Electron affinity, ionisation energy and band gap of films that contain selenium

Calculations with HSE06 in VASP 6.6.1 gave the electron affinity, ionisation energy and band gap of the 13 films that contain selenium listed here. All structures used here had been relaxed beforehand with PBEsol.

| crystal | crystal structure | film | electron affinity (eV) | ionisation energy (eV) | band gap (eV) |
|---|---|---|---|---|---|
| ZrSe2(100) | P2_1/c | 6.4 Å | 4.907 | 5.38 | 0.469 |
| Ca4Sb2Se(11-20) | P-6m2 | 12.4 Å | 2.465 | 3.88 | 1.418 |
| Mg3TeSeS(100) | Imm2 | 6.4 Å | 3.010 | 5.99 | 2.981 |
| AlAgSeS(010) | Cc | 8.2 Å | 3.592 | 6.43 | 2.838 |
| Sb2Te2Se(010) | C2/m | 8.4 Å | 4.159 | 4.98 | 0.821 |
| Pb2SeS(11-20) | P3m1 | 6.3 Å | 3.939 | 4.92 | 0.980 |
| CdHgTeSe(11-20) | R3m | 6.7 Å | 4.052 | 5.73 | 1.682 |
| Ge3TeSeS(11-20) | P3m1 | 7.9 Å | 3.884 | 4.99 | 1.110 |
| Cd2HgTe2Se(11-20) | P3m1 | 6.7 Å | 3.756 | 5.69 | 1.938 |
| MgZnSe2(10-10) | P6_3mc | 3.5 Å | 2.979 | 6.58 | 3.597 |
| Ga2Cu2Te3Se(110) | – | 8 Å, Se at the surface | 3.721 | 5.45 | 1.734 |
| ZnSe(110) | – | 8 Å, Se at the surface | 3.312 | 6.33 | 3.018 |
| GaCuSe2(110) | I-42d | 4.0 Å | 3.357 | 6.20 | 2.848 |

A larger band gap generally went together with a smaller electron affinity. AlAgSeS(010) was an exception when compared with Ca4Sb2Se(11-20). Its band gap was larger, 2.838 eV against 1.418 eV, and yet its electron affinity was larger, 3.592 eV against 2.465 eV. The calculated electron affinity was largest for ZrSe2(100) (4.907 eV) and smallest for Ca4Sb2Se(11-20) (2.465 eV).